**Crystals of space group C2/m: densities of states near the Fermi level**

This report covers 12 crystals of space group C2/m. Their densities of states near the Fermi level were obtained from optB86b-vdW calculations carried out with VASP. We did not relax the structures with the same method. They had been relaxed with r2SCAN before these calculations. The mean atomic mass in the table is not a result of the calculations but follows directly from the formula.

| crystal | DOS within 0.2 eV of the Fermi level (states/eV per atom) | mean atomic mass (u) |
|---|---|---|
| Al5Ag | 0.357 | 40.5 |
| Hg4Te2SeS | 0.573 | 146.1 |
| Ta2Nb3N5 | 0.364 | 71.1 |
| WP2 | 0.292 | 81.9 |
| MoP2 | 0.246 | 52.6 |
| W2Mo3 | 0.580 | 131.1 |
| Nb2Mo3 | 0.557 | 94.7 |
| OsSe4 | 0.327 | 101.2 |
| WAs2 | 0.386 | 111.2 |
| NbWGe4 | 0.296 | 94.5 |
| Ta2Nb3As5 | 0.608 | 101.5 |
| RuSe4 | 0.326 | 83.4 |

A higher density of states near the Fermi level is usually found in the crystals with a higher mean atomic mass, although not in every case. The tendency does not hold for WP2 and Al5Ag. The mean atomic mass of WP2 is higher, 81.9 u compared with 40.5 u, but its density of states near the Fermi level, 0.292 states/eV per atom, is lower than that of Al5Ag, 0.357 states/eV per atom. With nearly equal mean atomic mass (94.7 u and 94.5 u), Nb2Mo3 and NbWGe4 still end up with quite different values of the density of states near the Fermi level, 0.557 states/eV per atom and 0.296 states/eV per atom.